# Notes on density and lattice parameter a of crystals of space group Fm-3m that contain fluorine

This table holds the density and lattice parameter a of 10 crystals of space group Fm-3m that contain fluorine, calculated with MACE-MPA-0+D3(BJ) in MACE 0.3.16. Unlike the other columns, the mean atomic mass follows directly from the formula.

| crystal | density (g/cm³) | a (Å) | mean atomic mass (u) |
|---|---|---|---|
| Na2InAgF6 | 3.6 | 8.90 | 38.27 |
| K2SiF6 | 2.7 | 8.13 | 24.47 |
| Cs2MnF6 | 3.9 | 9.04 | 48.31 |
| Rb2KGaF6 | 3.8 | 8.86 | 39.37 |
| Cs2SiF6 | 3.7 | 9.00 | 45.32 |
| Rb2InAgF6 | 4.5 | 9.05 | 50.76 |
| Rb2KFeF6 | 3.5 | 8.95 | 37.99 |
| Cs2InAgF6 | 5.2 | 9.17 | 60.25 |
| RbKCa2F6 | 2.9 | 8.96 | 31.87 |
| RbKCd2F6 | 4.3 | 8.93 | 46.34 |

Of all entries, Cs2InAgF6 comes out with the largest lattice parameter a (9.17 Å). The smallest lattice parameter a is that of K2SiF6, at 8.13 Å. On the whole, the lattice parameter a is larger where the mean atomic mass is higher. An exception is Rb2KGaF6: its mean atomic mass is higher than that of RbKCa2F6 (39.37 u against 31.87 u), yet its lattice parameter a is smaller (8.86 Å against 8.96 Å). Mean lattice parameter a: 8.77 Å for the 5 crystals that contain potassium, 9.03 Å for the others.